The following table gives the minimum direct gap and ionisation energy for 7 films with (010) faces that contain phosphorus. Every entry is the result of a PBE+D3(BJ) calculation performed with GPAW. I did not relax the structures with the method used for the properties but beforehand, with PBEsol.

```
crystal,crystal structure,film,minimum direct gap (eV),ionisation energy (eV)
AlIn2P3(010),Imm2,6.1 Å,0.94,5.162
Ga3InAs2P2(010),Cm,10.0 Å,1.15,5.089
AlGa4InAs2P4(010),Cm,17.8 Å,1.23,5.177
Ga2AsP(010),Cm,11.7 Å,1.63,5.192
AlGaInP3(010),Imm2,4.0 Å,1.72,5.505
Al4AsP3(010),Cm,3.9 Å,2.27,5.923
Al3GaP4(010),Cm,3.9 Å,2.33,5.783
```

I find that minimum direct gap and ionisation energy tend to rise together: where the minimum direct gap is larger, the ionisation energy is usually higher as well. I note an exception in Ga3InAs2P2(010) and AlIn2P3(010). Although Ga3InAs2P2(010) has a larger minimum direct gap (1.15 eV) than AlIn2P3(010) (0.94 eV), its ionisation energy of 5.089 eV is lower than the 5.162 eV found for AlIn2P3(010).

Among the crystals that contain indium, of which there are 4, the ionisation energy averages 5.233 eV, while among the rest it averages 5.633 eV. The ionisation energy ranges from 5.089 eV for Ga3InAs2P2(010) to 5.923 eV for Al4AsP3(010).